### Table of surface energy, work function and density of states near the Fermi level: films that contain nickel

The table lists 7 films that contain nickel with their surface energy, work function and density of states near the Fermi level, all calculated with PBEsol in Quantum ESPRESSO 7.5.

```
crystal          crystal structure    film  surface energy (J/m²)  work function (eV)  DOS within 0.2 eV of the Fermi level (states/eV per atom)
NiMo(101)                   P4/mmm  12.8 Å                  2.604                 4.9                                                        1.0
TaNiSi(110)           half-Heusler   4.0 Å                  2.330                 4.5                                                        1.5
Zr2ZnAl2Ni(010)               C2/m   7.6 Å                  1.938                 4.1                                                        0.9
La3Ni2B2N3(100)             I4/mmm   5.6 Å                  1.731                 2.8                                                        0.5
TiNiSi2(100)                  Pmmn   9.6 Å                  1.515                 4.6                                                        0.6
NiSiGe(110)           half-Heusler   9.8 Å                  1.138                 4.8                                                        0.3
CdNiSn2(10-10)               P-3m1  14.6 Å                  0.860                 4.3                                                        0.5
```

Sorted by surface energy, the crystals show no clear pattern in their work functions. Of the crystals in the table, NiMo(101) has the largest work function, 4.9 eV, and La3Ni2B2N3(100) the smallest, 2.8 eV. The 3 crystals that contain silicon have a mean work function of 4.6 eV, the others one of 4.0 eV.